For 10 crystals with the rock-salt structure we compute the density and lattice parameter a with rev-vdW-DF2, using VASP, and collect the results in the table below. The calculations do not produce the mean atomic mass. We obtain it from the formula.

| crystal | density (g/cm³) | mean atomic mass (u) | a (Å) |
|---|---|---|---|
| PbTe | 8.0 | 167.40 | 6.52 |
| ZrS | 5.8 | 61.64 | 5.21 |
| AlCl | 1.9 | 31.22 | 6.06 |
| InTe | 6.6 | 121.21 | 6.25 |
| CdO | 8.0 | 64.20 | 4.74 |
| NaH | 1.4 | 12.00 | 4.80 |
| FeO | 6.1 | 35.92 | 4.28 |
| GdS | 7.3 | 94.66 | 5.55 |
| PbSe | 8.1 | 143.09 | 6.17 |
| InPd | 9.1 | 110.62 | 5.45 |

On the whole, the lattice parameter a grows with the mean atomic mass, although the trend admits exceptions. CdO and AlCl depart from the trend. With a mean atomic mass of 64.20 u, CdO exceeds AlCl (31.22 u), yet the lattice parameter a of CdO, 4.74 Å, is smaller than that of AlCl, 6.06 Å. PbTe shows the largest lattice parameter a in the table (6.52 Å), while FeO shows the smallest (4.28 Å).